Below are 7 crystals that contain indium. For each, the table gives volume per atom, formation energy and density, calculated with AM05 in SIESTA.

```
crystal	volume per atom (Å³)	formation energy (eV/atom)	density (g/cm³)
InCu2 (C2/m)	14.657	0.0715	9.1
Ga4In (P4/nbm)	20.625	0.0582	6.3
In2SbP (R3m)	30.525	-0.1052	5.2
Al2In3BAs6 (Cm)	24.123	-0.1283	4.9
In4As3P (Pmm2)	27.991	-0.2131	5.3
Li3In2 (R-3m)	18.718	-0.3111	4.4
ScAl2InO6 (Cm)	11.615	-2.7274	4.4
```

There is a tendency here. Crystals with a higher density mostly show a higher formation energy too. Take In4As3P and In2SbP. In4As3P has the higher density, 5.3 g/cm³ against 5.2 g/cm³. But its formation energy is lower, -0.2131 eV/atom against -0.1052 eV/atom.